For this exercise we took 6 films that contain manganese and calculated their net spin moment per atom and density of states near the Fermi level with BLYP, using SIESTA 5.4.2. The results are in the table. We did not relax the structures in this step. They had already been relaxed with PBEsol.

```
crystal        crystal structure    film  net moment per atom (μB)  DOS within 0.2 eV of the Fermi level (states/eV per atom)
Mn2CoNi(110)              P4/mmm   8.1 Å                      2.05                                                        1.1
MnCoNiPd(110)               Pmm2   4.2 Å                      1.65                                                        1.1
MnFe6(100)                  C2/m  13.1 Å                      2.09                                                        1.1
MnCoSi(100)                 Pnma  11.2 Å                      1.21                                                        0.7
MnSi(001)                  P2_13   8.9 Å                      0.76                                                        0.5
MnTe2(001)                  Pa-3   6.3 Å                      1.03                                                        0.5
```

The net spin moment per atom and the density of states near the Fermi level tended to move together. Crystals whose net spin moment per atom was larger mostly had a density of states near the Fermi level that was higher. The largest net spin moment per atom in the table belonged to MnFe6(100), with 2.09 μB, and the smallest to MnSi(001), with 0.76 μB.